### Computed density of states near the Fermi level and work function across films with (100) faces that contain silicon

Listed are 7 films with (100) faces that contain silicon together with their density of states near the Fermi level and work function. The numbers come from calculations with PBE, run in VASP. The crystal structures were relaxed beforehand with PBEsol, a different method from the one used for the values here.

```
crystal          crystal structure    film  DOS within 0.2 eV of the Fermi level (states/eV per atom)  work function (eV)
WSiO4(100)                    Cmmm   9.5 Å                                                        0.1                 5.3
CoNiSi2(100)                  P2_1   8.8 Å                                                        0.6                 4.9
W2MoSi6(100)                  C2/m  11.8 Å                                                        0.3                 4.8
TiIrSi2(100)                Pmn2_1   7.8 Å                                                        0.6                 4.7
HfCo2Si2(100)               I4/mmm   3.7 Å                                                        0.8                 4.7
TiNbSi2Ge2(100)                 C2   6.4 Å                                                        0.6                 4.2
ZrTiSi2(100)                Pmn2_1   3.7 Å                                                        0.7                 4.0
```

As a rough rule in this set, the higher the density of states near the Fermi level, the smaller the work function, with some pairs breaking the pattern. Compare HfCo2Si2(100) with TiNbSi2Ge2(100). The density of states near the Fermi level is 0.8 states/eV per atom for HfCo2Si2(100) and 0.6 states/eV per atom for TiNbSi2Ge2(100), so HfCo2Si2(100) has the higher density of states near the Fermi level. Even so, its work function is larger: 4.7 eV against 4.2 eV. Averaged over the 3 crystals that contain titanium, the work function is 4.3 eV, compared with 4.9 eV for the rest. Of all entries, WSiO4(100) has the largest work function (5.3 eV) and ZrTiSi2(100) has the smallest work function (4.0 eV).